### A table of volume per atom and density for crystals that contain selenium

This table gives calculated volume per atom and density for 6 crystals that contain selenium. The calculations used MACE-MPA-0+D3(BJ) and were run in MACE. Mean atomic masses were taken from the formulas rather than calculated.

| crystal | structure | volume per atom (Å³) | density (g/cm³) | mean atomic mass (u) |
|---|---|---|---|---|
| Mg2SeS | P4/mmm | 18.48 | 3.586 | 40 |
| LiIn2CuSe4 | I-4 | 24.77 | 5.162 | 77 |
| In2SeS | P-1 | 24.93 | 5.673 | 85 |
| MgCdSeS | P3m1 | 25.65 | 4.010 | 62 |
| K2SeBr6 | Fm-3m | 32.19 | 3.649 | 71 |
| Hg2TeSe | R3m | 32.59 | 7.742 | 152 |

The density is highest for Hg2TeSe (7.742 g/cm³) and lowest for Mg2SeS (3.586 g/cm³). As a rule, a higher mean atomic mass comes with a higher density here, with some exceptions.

The tendency does not hold for K2SeBr6 and MgCdSeS. With 71 u, K2SeBr6 has a higher mean atomic mass than MgCdSeS (62 u), while its density, 3.649 g/cm³, is lower than that of MgCdSeS (4.010 g/cm³). Why is K2SeBr6 less dense than MgCdSeS when its atoms are heavier? Each atom in K2SeBr6 occupies 32.19 Å³, against 25.65 Å³ in MgCdSeS, and that outweighs the extra mass.